Using the unnamed code at the PBEsol level, we computed the mean nearest-neighbour distance, net spin moment per atom and density of states near the Fermi level of 10 films with (110) faces. The table collects these results.

```
crystal,crystal structure,film,mean nearest-neighbour distance (Å),net moment per atom (μB),DOS within 0.2 eV of the Fermi level (states/eV per atom)
Ti3SO5(110),–,"10 Å, S at the surface",1.9643,0.02,0.18
ZrTi3CrN5(110),I4mm,6.4 Å,2.0376,0.26,0.36
FeCoB(110),Fmmm,7.1 Å,2.0228,1.01,0.76
RaMo2(110),–,"11 Å, Mo at the surface",3.4222,3.34,0.94
AlFe(110),CsCl type,8.3 Å,2.4728,0.68,0.94
CoCu2(110),C2/m,9.4 Å,2.3869,0.54,0.96
CoPd(110),Pmmm,4.2 Å,2.4546,1.07,0.99
V2MnFe(110),P4/mmm,6.0 Å,2.3949,0.18,1.02
AlFe2Rh(110),–,"8 Å, Rh at the surface",2.5171,1.42,1.07
NiPd(110),–,"8 Å, Ni at the surface",2.5263,0.56,1.67
```

Crystals with a higher density of states near the Fermi level mostly have a larger mean nearest-neighbour distance as well, although this is a tendency rather than a strict rule. The tendency does not hold for V2MnFe(110) and RaMo2(110). The density of states near the Fermi level of V2MnFe(110) is higher, 1.02 states/eV per atom against 0.94 states/eV per atom, but its mean nearest-neighbour distance, 2.3949 Å, is smaller than that of RaMo2(110), 3.4222 Å. The density of states near the Fermi level ranges from 0.18 states/eV per atom for Ti3SO5(110) to 1.67 states/eV per atom for NiPd(110).